### Results for crystals that contain selenium: minimum direct gap, formation energy and volume per atom

My calculations with optB88-vdW in CP2K gave the minimum direct gap, formation energy and volume per atom of the 12 crystals that contain selenium shown in the table. The mean atomic mass in the table is not a result of my calculations. It follows directly from the formula of each crystal.

| crystal | structure | minimum direct gap (eV) | mean atomic mass (u) | formation energy (eV/atom) | volume per atom (Å³) |
|---|---|---|---|---|---|
| Sc2TeSe2 | R3m | 1.106 | 75.1 | −1.6138 | 26.2 |
| TiSeS | I2_12_12_1 | 1.398 | 53.0 | −1.0883 | 26.5 |
| Sc2GeTe2Se2 | Imm2 | 0.431 | 82.2 | −1.0324 | 27.1 |
| WMoSe2S2 | P3m1 | 1.329 | 83.6 | −0.8403 | 19.7 |
| Mo4TeSe4S3 | P3m1 | 0.481 | 77.0 | −0.7077 | 21.1 |
| Pb5Te2SeS2 | I4mm | 0.773 | 143.4 | −0.5530 | 32.5 |
| WSe2 | R3m | 1.525 | 113.9 | −0.5386 | 21.3 |
| Mo2TeSe3 | P3m1 | 0.888 | 92.7 | −0.5085 | 22.8 |
| Tl3AsSeS2 | Cm | 0.757 | 118.7 | −0.4039 | 28.7 |
| Ge3SnSe2S2 | Imm2 | 0.612 | 69.8 | −0.3892 | 24.2 |
| ZnAg2SiSe4 | I-4 | 0.696 | 78.1 | −0.3624 | 25.1 |
| WTeSe | P-6m2 | 0.227 | 130.1 | −0.2529 | 24.2 |

I also checked whether the mean atomic mass depends on the volume per atom, but the values in the table show no clear link. If I only take the 3 crystals that contain molybdenum, the mean volume per atom is 21.2 Å³. The other crystals give a mean of 26.2 Å³.